We computed maximum atomic spin moments with r2SCAN in VASP 6.6.1 for 17 crystals that contain tantalum, and the table gives the results. For the structures, we relied on a prior relaxation with PBEsol. The mean atomic mass simply comes from the formula and is not an output of the calculations.

| crystal | structure | mean atomic mass (u) | max. spin moment of an atom (μB) |
|---|---|---|---|
| TaCo4Ir2W | Amm2 | 123.12 | 1.13 |
| TaCo2 | cubic Laves | 99.61 | 1.39 |
| Ta4Co7Ni | C2/m | 99.59 | 1.41 |
| TaMnFe | Amm2 | 97.24 | 1.98 |
| Ti2Ta | cubic Laves | 92.23 | 0.76 |
| TiTa3Co8 | P-4m2 | 88.52 | 1.38 |
| TiTaNbVSe8 | P-1 | 83.70 | 1.87 |
| Ti2TaVSe8 | Cmm2 | 79.95 | 1.71 |
| TaCrWN3 | P-6 | 76.47 | 2.46 |
| TaFePb2O6 | Fm-3m | 74.72 | 4.15 |
| TaCrN2 | P3m1 | 65.24 | 2.00 |
| HfTiTa2O8 | I4/mmm | 59.69 | 1.06 |
| NaLaTaFeO6 | F-43m | 49.47 | 4.14 |
| TiTa2VO8 | P2/m | 49.06 | 1.99 |
| SrCaTaFeO6 | F-43m | 46.05 | 4.14 |
| TaNbCr2O8 | Imm2 | 42.15 | 2.83 |
| Li4TaCo3O8 | R-3m | 32.09 | 2.79 |

The maximum atomic spin moment and the mean atomic mass tend to move in opposite directions: where the maximum atomic spin moment is larger, the mean atomic mass is mostly lower. The tendency does not hold for TaMnFe and HfTiTa2O8. The maximum atomic spin moment is 1.98 μB for TaMnFe and 1.06 μB for HfTiTa2O8, while the mean atomic mass is 97.24 u and 59.69 u respectively, so the mean atomic mass of TaMnFe is higher. Likewise, when we compare TaFePb2O6 with TiTa2VO8, we see a larger maximum atomic spin moment for TaFePb2O6 (4.15 μB vs. 1.99 μB) together with a higher mean atomic mass (74.72 u vs. 49.06 u). At one end of the maximum atomic spin moment range we find TaFePb2O6 with 4.15 μB, and at the other end Ti2Ta with 0.76 μB. Among the crystals that contain iron, 4 in number, the mean maximum atomic spin moment is 3.60 μB. For the other crystals it is 1.75 μB. TaMnFe and TiTa2VO8 have nearly the same maximum atomic spin moment (1.98 μB and 1.99 μB), but clearly different mean atomic masses: 97.24 u against 49.06 u.